Mean nearest-neighbour distance, density and formation energy across crystals of space group P6_3/mmc

I calculated the mean nearest-neighbour distance, density and formation energy for 10 crystals of space group P6_3/mmc with HSE06, using the unnamed plane-wave code, and put the results in the table below.

| crystal | mean nearest-neighbour distance (Å) | density (g/cm³) | formation energy (eV/atom) |
|---|---|---|---|
| ScTaN2 | 2.20 | 9.9 | -1.81 |
| SrPdAs | 2.76 | 6.3 | -1.10 |
| BaNiS3 | 2.47 | 4.5 | -1.04 |
| SrNiS3 | 2.45 | 4.0 | -0.93 |
| Nb2AlN | 2.34 | 6.9 | -0.82 |
| MgCN2 | 1.47 | 2.4 | -0.64 |
| BaZnSi | 2.87 | 4.7 | -0.42 |
| Ti2Sn | 2.75 | 6.6 | -0.38 |
| Cu3Pd | 2.60 | 9.6 | -0.16 |
| Cr3Sn | 2.41 | 8.1 | 0.98 |

Comparing the density with the formation energy across the table, there is no clear pattern.